**Calculated change in volume per atom, gap between filled and empty levels and distance to the site's neighbours of point defects in crystals that contain silver**

Unnamed-code calculations with r2SCAN gave the change in volume per atom, gap between filled and empty levels and distance to the site's neighbours of the 8 point defects in crystals that contain silver in the table.

| crystal | crystal structure | defect | change in volume (%) | gap between filled and empty levels (eV) | mean distance to neighbours (Å) |
|---|---|---|---|---|---|
| CdAg2GeTe2Se2 | C2 | Pb-doped, cell of 32 atoms | 2.300 | 0.000 | 3.01 |
| Ag2O3 | Fdd2 | 25% In | -0.597 | 0.620 | 2.20 |
| BaYAgTe3 | Cmcm | Bi-doped, cell of 36 atoms | -0.108 | 0.000 | 3.06 |
| InAg2BSe4 | I-4 | Bi-doped, cell of 32 atoms | 1.783 | 0.376 | 2.37 |
| AlAgO2 | Pna2_1 | Ga-doped, cell of 32 atoms | 0.821 | 1.203 | 1.84 |
| AlAgHg2S4 | I-42m | In-doped, cell of 32 atoms | 0.970 | 0.000 | 2.51 |
| ZnAg2SnS4 | I-42m | Pb-doped, cell of 32 atoms | 0.780 | 0.185 | 2.54 |
| CdCuAgSnSe4 | I-4 | Cl-doped, cell of 40 atoms | 0.553 | 0.000 | 2.73 |

On the whole, the gap between filled and empty levels is smaller for crystals whose distance to the site's neighbours is larger. An exception: Pb-doped ZnAg2SnS4 has a larger distance to the site's neighbours than In-doped AlAgHg2S4 (2.54 Å against 2.51 Å), yet its gap between filled and empty levels is larger (0.185 eV against 0.000 eV).